**Table of elastic constant C44 and minimum optical phonon frequency for crystals that contain manganese**

Each row is one of 10 crystals that contain manganese. The columns give the elastic constant C44 and minimum optical phonon frequency. These were calculated in UPET with PET-OMat-S.

| crystal | C44 (GPa) | min. optical phonon at Γ (cm⁻¹) |
|---|---|---|
| Mn6GeSnC2 (P4/mmm) | 49 | 97.87 |
| YScMn2O6 (P-3m1) | 92 | -38.78 |
| MnRh2Sn (Heusler) | 96 | 143.32 |
| Mn3Co3Sn2 (P-4m2) | 70 | 92.44 |
| Sc2MnSiN4 (P-6m2) | 103 | 79.98 |
| MnFeCoSn (F-43m) | 108 | 199.91 |
| MnFe2Ni3 (P4/mmm) | 118 | 109.73 |
| Mn2GaFeC (P4/mmm) | 67 | 153.01 |
| MnFeCo3Pt3 (R-3m) | 77 | 65.44 |
| MnCo2 (I4/mcm) | 67 | 50.37 |

The largest value of the minimum optical phonon frequency is 199.91 cm⁻¹, for MnFeCoSn. The smallest is -38.78 cm⁻¹, for YScMn2O6. There is no clear link between the elastic constant C44 and the minimum optical phonon frequency here. The mean minimum optical phonon frequency is 133.38 cm⁻¹ for the crystals that contain tin. There are 4 of them. The mean for all other crystals is 69.96 cm⁻¹.

If a phonon frequency in the table is negative, read it as imaginary. This means the structure is not stable in this form.